**Table of crystals that contain aluminium with band gap and effective hole mass**

Below are 16 crystals that contain aluminium. Their band gap and effective hole mass were calculated with r2SCAN. The program was GPAW 26.7.0. These calculations start from structures relaxed with PBEsol. The mean atomic mass comes from the formula alone. No calculation was needed for it.

| crystal | structure | mean atomic mass (u) | band gap (eV) | hole mass (mₑ) |
|---|---|---|---|---|
| AlGaO3 | R3m | 28.9 | 3.7 | 0.83 |
| AlGa7Sb2As5P | Pm | 72.8 | 0.5 | 0.13 |
| AlBAsN | P3m1 | 31.7 | 0.8 | 0.30 |
| AlGaIn6P8 | Pm | 64.6 | 1.2 | 0.21 |
| AlGa2As2P | I-4m2 | 57.9 | 1.8 | 0.21 |
| YAlN2 | P3m1 | 36.0 | 2.3 | 1.95 |
| LuAl2GaO6 | R3 | 39.5 | 4.7 | 3.09 |
| AlGaIn2S6 | P-6m2 | 51.9 | 0.8 | 1.03 |
| Al2AsP | R3m | 40.0 | 1.7 | 0.31 |
| Al2GaAs3 | Cc | 58.1 | 1.8 | 0.22 |
| AlIn3Sb3As | R3m | 101.5 | 0.4 | 0.21 |
| AlGa2InAs2P2 | Pm | 61.6 | 0.9 | 0.21 |
| Al2HgTe4 | I-4 | 109.3 | 1.5 | 0.28 |
| AlGaPN | Pmc2_1 | 35.4 | 0.5 | 0.48 |
| YAlGa2O6 | R3 | 35.1 | 4.0 | 2.47 |
| AlGa5As4P2 | P1 | 61.4 | 1.6 | 0.19 |

The largest effective hole mass in the table belongs to LuAl2GaO6, at 3.09 mₑ. The smallest belongs to AlGa7Sb2As5P, at 0.13 mₑ. The mean atomic mass and the effective hole mass tend to move in opposite directions. There may be exceptions. Compare Al2HgTe4 with AlGa5As4P2. Al2HgTe4 has a mean atomic mass of 109.3 u, AlGa5As4P2 one of 61.4 u. Still, Al2HgTe4 has a larger effective hole mass, with 0.28 mₑ against 0.19 mₑ.